**Minimum direct gap and formation energy computed for crystals that contain lead**

The following data cover 6 crystals that contain lead. For each crystal they give the minimum direct gap and formation energy, calculated with PBEsol+D3 in SIESTA.

```
crystal,minimum direct gap (eV),formation energy (eV/atom)
Mg3PbF8 (Pm-3m),4.921,-3.36
KPbF3 (cubic perovskite),2.774,-2.61
CdPbI4 (P3m1),2.274,-1.03
ZnPbI4 (P3m1),2.161,-0.95
Cd2PbS3 (I-4m2),1.332,-0.62
SiPbCS (R3m),0.475,0.42
```

The ranking by minimum direct gap is the exact inverse of the ranking by formation energy for every crystal in the table.